# Calculated longitudinal speed of sound and density of crystals of three elements

I calculated the longitudinal speed of sound and density of 13 crystals of three elements with GFN1-xTB, running tblite, and set out the values in the table below.

```
crystal,longitudinal speed of sound (km/s),density (g/cm³)
Cu3AgBr4 (P-43m),3.48,4.9
In3BP4 (P-43m),5.11,4.4
Al3Ga4As7 (C2),4.67,4.6
Al5As2P3 (I-4m2),6.27,2.9
ScGa5N6 (R3),5.42,5.4
Si21Ge2Sn (Cmm2),6.92,2.5
Ga4SbP3 (Amm2),5.06,4.3
B4As3N (P-43m),8.57,5.2
TaSi5C6 (P3m1),8.34,4.6
Si4Ge3C (P-43m),6.65,3.6
GaAl3As4 (P-43m),4.93,4.2
In2AsP (I-42d),4.09,5.1
Si7GeSn4 (Cm),5.18,4.1
```

I can see no clear relation between density and longitudinal speed of sound in this table. Of the crystals in the table, ScGa5N6 has the highest density, 5.4 g/cm³, and Si21Ge2Sn the lowest, 2.5 g/cm³.